For 16 crystals that contain oxygen I calculated the net spin moments per atom with r2SCAN, using VASP. The results are in the table. The structures were relaxed beforehand with PBE+U, not with the method used here. Mean atomic mass is taken from the formula and is not an output of the runs.

| crystal | structure | net moment per atom (μB) | mean atomic mass (u) |
|---|---|---|---|
| CsMnSnO4 | Pna2_1 | 0.57 | 53 |
| Li2V3FeO10 | Pm | 0.31 | 24 |
| CsFeAs3O9 | P-6c2 | 0.29 | 40 |
| CaMn3Ge4O12 | Im-3 | 0.25 | 34 |
| Li6Mn5O10 | P1 | 0.24 | 23 |
| V3Cu2BiO8 | P-1 | 0.21 | 44 |
| CaVSnO5 | C2/c | 0.12 | 36 |
| ZnCo11O16 | P-4m2 | 0.11 | 35 |
| SrVB2O6 | R-3 | 0.10 | 26 |
| LiVTe3O12 | P2 | 0.00 | 37 |
| Rb4K2Mn2O5 | P4_2/mnm | 0.00 | 47 |
| MnFe3SiO7 | P6_3 | 0.00 | 30 |
| V2CdCoO7 | Ima2 | 0.00 | 35 |
| Cs2Fe4GeO9 | C2 | 0.00 | 44 |
| Na6Ni2O5 | P4_2/mnm | 0.00 | 26 |
| Ti2MnO5 | Cmcm | 0.00 | 29 |

In this set, knowing the mean atomic mass of a crystal tells me little about its net spin moment per atom. Taking only the 3 crystals that contain caesium, I get a mean net spin moment per atom of 0.29 μB, against 0.10 μB for all other entries.